# Crystals of space group P4/nmm that contain silicon and their calculated transverse speed of sound, Young's modulus, elastic constant C12 and mean nearest-neighbour distance

For 9 crystals of space group P4/nmm that contain silicon, the transverse speed of sound, Young's modulus, elastic constant C12 and mean nearest-neighbour distance given below were obtained from PET-MAD-S 1.6 calculations performed in UPET 0.3.1.

```
crystal   transverse speed of sound (km/s)  Young's modulus (GPa)  C12 (GPa)  mean nearest-neighbour distance (Å)
MoSiAs                                 3.8                    258     156.81                               2.5472
WSiAs                                  2.8                    214     153.86                               2.5649
ZrSiO                                  4.5                    283     112.34                               2.2419
RuSiGe                                 3.1                    186     105.74                               2.4207
HfSiS                                  3.4                    221      89.91                               2.5948
ThCu2Si2                               2.3                    114      75.62                               2.5353
HfSiSe                                 2.7                    146      71.23                               2.6688
ZrSiSe                                 3.4                    164      64.23                               2.6929
NaCdSi                                 1.9                     36      22.07                               2.8749
```

Among the entries, the highest Young's modulus belongs to ZrSiO, at 283 GPa, and the lowest to NaCdSi, at 36 GPa. The data show a tendency for the transverse speed of sound to be higher in crystals whose Young's modulus is higher. WSiAs and ZrSiSe run counter to this trend. The Young's modulus is 214 GPa for WSiAs and 164 GPa for ZrSiSe, whereas the transverse speed of sound is 2.8 km/s and 3.4 km/s, so that the transverse speed of sound of WSiAs is lower despite its higher Young's modulus.